**Calculated volume per atom, maximum zone-centre phonon frequency without LO shift, density and minimum optical phonon frequency of crystals that contain gallium**

Listed below are 8 crystals that contain gallium with their volume per atom, maximum zone-centre phonon frequency without LO shift, density and minimum optical phonon frequency, all calculated with SevenNet-0 using SevenNet.

```
crystal                    volume per atom (Å³)  max. phonon at Γ, no LO shift (cm⁻¹)  density (g/cm³)  min. optical phonon at Γ (cm⁻¹)
AlGaN2O8 (C2)                             11.24                                1030.5             3.11                            90.74
GaIn2P3 (I-4m2)                           24.43                                 324.4             4.44                            65.96
Ga3As2P (P3m1)                            22.72                                 340.0             4.75                            58.55
GaInTeS (Fmmm)                            28.20                                 297.0             5.07                           -75.44
BeGa2P2S (P-6m2)                          19.56                                 880.2             3.43                          -100.20
Y2AlGa2N5 (R3m)                           11.47                                 616.0             6.00                          -150.51
Ga3InGe2S8 (C222)                         20.88                                 325.9             4.12                          -191.20
ScGaO3 (cubic perovskite)                 13.63                                 556.8             3.96                          -215.35
```

- Of all entries, AlGaN2O8 has the highest maximum zone-centre phonon frequency without LO shift (1030.5 cm⁻¹) and GaInTeS the lowest maximum zone-centre phonon frequency without LO shift (297.0 cm⁻¹).
- Crystals with a higher maximum zone-centre phonon frequency without LO shift tend to have a smaller volume per atom.
- Compared with Ga3InGe2S8, Ga3As2P goes against the tendency. Its maximum zone-centre phonon frequency without LO shift is higher (340.0 cm⁻¹ against 325.9 cm⁻¹), but its volume per atom is larger (22.72 Å³ against 20.88 Å³).

In the table of phonon frequencies, imaginary modes are listed as negative numbers. Such modes indicate that the structure is unstable in the given form.